**Screening results: degree of spin polarisation near the Fermi level, density of states near the Fermi level and net spin moment per atom for crystals that contain lanthanum**

For this screening we calculated the degree of spin polarisation near the Fermi level, density of states near the Fermi level and net spin moment per atom of 6 crystals that contain lanthanum using AM05 as implemented in Quantum ESPRESSO 7.5, and the results are collected in the table. Structural relaxation was done in a separate step with PBEsol, ahead of these calculations. One column, the mean atomic mass, is simply worked out from the formula rather than calculated.

<table>
<tr><th>crystal</th><th>degree of spin polarisation (%)</th><th>mean atomic mass (u)</th><th>DOS within 0.2 eV of the Fermi level (states/eV per atom)</th><th>net moment per atom (μB)</th></tr>
<tr><td>La2NiGeO6 (P4/mmm)</td><td>20.9</td><td>51</td><td>0.14</td><td>0.052</td></tr>
<tr><td>La2NiSnO6 (P4/mmm)</td><td>10.2</td><td>55</td><td>0.18</td><td>0.043</td></tr>
<tr><td>LaFe3O6 (P3m1)</td><td>9.4</td><td>40</td><td>0.41</td><td>1.476</td></tr>
<tr><td>LaFeO3 (cubic perovskite)</td><td>62.6</td><td>49</td><td>0.48</td><td>0.538</td></tr>
<tr><td>La2ScFeSe6 (Fm-3m)</td><td>84.6</td><td>85</td><td>0.55</td><td>0.093</td></tr>
<tr><td>LaFeS3 (cubic perovskite)</td><td>69.2</td><td>58</td><td>0.75</td><td>0.525</td></tr>
</table>

There is a general tendency for a higher degree of spin polarisation near the Fermi level to come with a higher density of states near the Fermi level, with some exceptions. Compare LaFe3O6 with La2NiGeO6: the density of states near the Fermi level is higher for LaFe3O6 (0.41 states/eV per atom against 0.14 states/eV per atom), while the degree of spin polarisation near the Fermi level is lower (9.4 % against 20.9 %).